### Table of elastic constant C12, longitudinal speed of sound, Poisson's ratio and density for crystals of space group Pm-3m

We have now calculated the elastic constant C12, longitudinal speed of sound, Poisson's ratio and density for 8 crystals of space group Pm-3m, using PET-OMat-S in UPET 0.3.1, and the results are collected in the table.

| crystal | C12 (GPa) | longitudinal speed of sound (km/s) | Poisson's ratio | density (g/cm³) |
|---|---|---|---|---|
| Ca3GeN | 29.6 | 5.8 | 0.22 | 3.063 |
| Sc3SnB | 33.2 | 6.4 | 0.19 | 4.349 |
| Mn4P | -0.3 | 3.9 | 0.35 | 4.899 |
| Zr3WN4 | 137.3 | 6.7 | 0.32 | 9.177 |
| Ru3GaC | 118.4 | 6.5 | 0.27 | 9.847 |
| ZrRu3C | 136.2 | 6.9 | 0.23 | 9.862 |
| RhRu3N | 158.2 | 6.5 | 0.27 | 10.991 |
| MnIr3N | 164.3 | 4.5 | 0.35 | 15.717 |

Where the density is higher, the elastic constant C12 is usually higher too. Mn4P and Ca3GeN go against this. The density of Mn4P is higher (4.899 g/cm³ versus 3.063 g/cm³), but its elastic constant C12, -0.3 GPa, is lower than the 29.6 GPa of Ca3GeN. Of the crystals in the table, MnIr3N has the highest elastic constant C12, at 164.3 GPa, and Mn4P the lowest, at -0.3 GPa. If we take only the 3 crystals that contain ruthenium, their mean elastic constant C12 is 137.6 GPa, while the rest of the table averages 72.8 GPa.